This log entry collects the electron affinity, ionisation energy and band gap of 6 films with (101) faces, calculated at the LDA level in VASP 6.6.1. Structures were relaxed beforehand with PBEsol.

```
crystal	crystal structure	film	electron affinity (eV)	ionisation energy (eV)	band gap (eV)
SrCu2S2(101)	I4/mmm	10.7 Å	4.1	4.7	0.6
GaTlTe2(101)	I4/mcm	5.3 Å	4.4	5.1	0.6
Bi2SeO2(101)	I4/mmm	7.4 Å	3.4	5.0	1.6
TeO2(101)	P4_12_12	4.1 Å	3.9	6.1	2.1
TiO2(101)	P4_2/mnm	5.0 Å	4.9	7.3	2.4
ZrO2(101)	P4_2/nmc	11.8 Å	3.6	7.1	3.6
```

Crystals with a larger band gap tend to have a higher ionisation energy as well, though not in every case. Compared with GaTlTe2(101), Bi2SeO2(101) has a larger band gap, 1.6 eV against 0.6 eV, and nevertheless a lower ionisation energy, 5.0 eV against 5.1 eV.